Using GPAW with PBE, we computed the maximum shift of a host atom and defect formation energy of 6 fluorine interstitials, and the table reports the results.

| crystal | crystal structure | defect | max. shift of a host atom (Å) | defect formation energy (eV) |
|---|---|---|---|---|
| Ge2Sn | P3m1 | F interstitial, cell of 25 atoms | 0.040 | −2.04 |
| Si7Sn5 | P3m1 | F interstitial, cell of 37 atoms | 1.148 | −2.59 |
| Ga2InAs3 | P3m1 | F interstitial, cell of 25 atoms | 0.238 | −1.97 |
| Ge | P4_32_12 | F interstitial, cell of 25 atoms | 0.744 | −1.99 |
| SiGe7 | P3m1 | F interstitial, cell of 33 atoms | 0.015 | −2.03 |
| Cd2HgSeS2 | P3m1 | F interstitial, cell of 25 atoms | 0.286 | −1.27 |

For these crystals, knowing the maximum shift of a host atom says little about the defect formation energy. The defect formation energy ranges from −2.59 eV for the F interstitial in Si7Sn5 to −1.27 eV for the F interstitial in Cd2HgSeS2.

The energies of the defects, which are neutral, are calculated for exchange of atoms with the pure elements.